## Volume per atom and density for a set of crystals of space group P4_2/nmc

Calculations with PBE in VASP 6.6.1 provide the volume per atom and density of the 13 crystals of space group P4_2/nmc shown in the table below. The mean atomic mass given in the table is not a result of the calculations but follows directly from the formula.

| crystal | mean atomic mass (u) | volume per atom (Å³) | density (g/cm³) |
|---|---|---|---|
| Sr2Br | 85.05 | 49.97 | 2.83 |
| NaIr2 | 135.81 | 21.44 | 10.52 |
| TaH4 | 37.00 | 9.04 | 6.80 |
| Mg2Se | 42.53 | 24.99 | 2.83 |
| TiO2 | 26.62 | 10.20 | 4.33 |
| NaP2 | 28.31 | 19.48 | 2.41 |
| BiBr2 | 122.93 | 39.94 | 5.11 |
| Ga2Cl | 58.30 | 29.85 | 3.24 |
| Rb2H | 57.31 | 51.80 | 1.84 |
| MgB2 | 15.31 | 12.10 | 2.10 |
| Ge2N | 53.09 | 16.09 | 5.48 |
| Al2Cu | 39.17 | 16.18 | 4.02 |
| Al2Rh | 52.29 | 16.33 | 5.32 |

As a rule, though with some exceptions, the crystals with a larger volume per atom are also those with a higher mean atomic mass. One departure concerns Rb2H and NaIr2. With a volume per atom of 51.80 Å³, Rb2H exceeds NaIr2 (21.44 Å³), while its mean atomic mass, at 57.31 u, is lower than that of NaIr2, at 135.81 u. The comparison of NaP2 with Ge2N likewise departs from the trend. Here NaP2 exhibits the larger volume per atom (19.48 Å³ versus 16.09 Å³), yet its mean atomic mass of 28.31 u is lower than the 53.09 u found for Ge2N. Rb2H stands at the upper end of the range, with a volume per atom of 51.80 Å³, and TaH4 at the lower end, with 9.04 Å³.